Table: Debye temperature and longitudinal speed of sound of crystals with the half-Heusler structure

Values of Debye temperature and longitudinal speed of sound were calculated for 17 crystals with the half-Heusler structure using PBEsol in the unnamed plane-wave code and are tabulated here.

```
crystal	elastic Debye temperature (K)	longitudinal speed of sound (km/s)
ThNiSn	268.75	4.3
MgAgSn	234.92	3.9
AlGaAu	227.98	4.0
AlCuRh	131.31	4.7
CuAgPt	201.15	3.8
CaCuBi	249.06	3.7
HfNiGe	380.95	5.1
YNiBi	292.20	4.3
VFeSb	376.71	5.7
RuWSi	373.21	5.7
CuAgSn	209.75	3.8
FeNiSb	246.74	4.5
InNiSn	283.09	4.3
VNiSi	526.39	7.1
ScPdSb	320.23	5.0
ThPdSn	239.42	4.1
ScAuSn	277.83	4.3
```

Ranked by Debye temperature, the crystals largely follow the same ranking in longitudinal speed of sound, but the match is not exact. The tendency does not hold for CaCuBi and AlCuRh. Although CaCuBi has a higher Debye temperature (249.06 K against 131.31 K), its longitudinal speed of sound is lower (3.7 km/s against 4.7 km/s). VNiSi shows the highest longitudinal speed of sound in the table (7.1 km/s). The lowest longitudinal speed of sound belongs to CaCuBi (3.7 km/s). Splitting the table, the 3 crystals that contain silver give a mean longitudinal speed of sound of 3.8 km/s and the others a mean of 4.8 km/s.